Below are elastic constant C12 and transverse speed of sound of 17 crystals of space group P-6m2 that contain nitrogen, calculated with PET-OMat-S using UPET.

```
crystal    C12 (GPa)  transverse speed of sound (km/s)
TaCrN2        161.80                             3.932
Hf2W3N5       155.98                             3.120
TiNbN2        151.49                             5.285
Ta4WN5        200.09                             3.690
Nb3CN2        166.63                             4.869
TiW2CN2       184.24                             4.357
Hf2Nb3N5      152.00                             4.193
Ta2MoCN2      189.13                             3.833
TiIn2CoN4     124.59                             2.292
Ta2WCN2       189.22                             3.602
Nb5VN6        210.20                             4.482
ZrTa4N5       164.01                             3.885
HfTi3AlN3      99.89                             4.368
Ta2CrCN2      140.99                             3.714
TiTaN2        195.05                             3.761
VW2N3         186.25                             3.657
ScV2BrN2       27.68                             4.136
```

The highest elastic constant C12 in the table belongs to Nb5VN6, at 210.20 GPa, and the lowest to ScV2BrN2, at 27.68 GPa. The transverse speed of sound and the elastic constant C12 of these crystals vary independently, as far as the table shows. Some of these crystals exist only on paper, and calculations like these cannot show which ones can be made.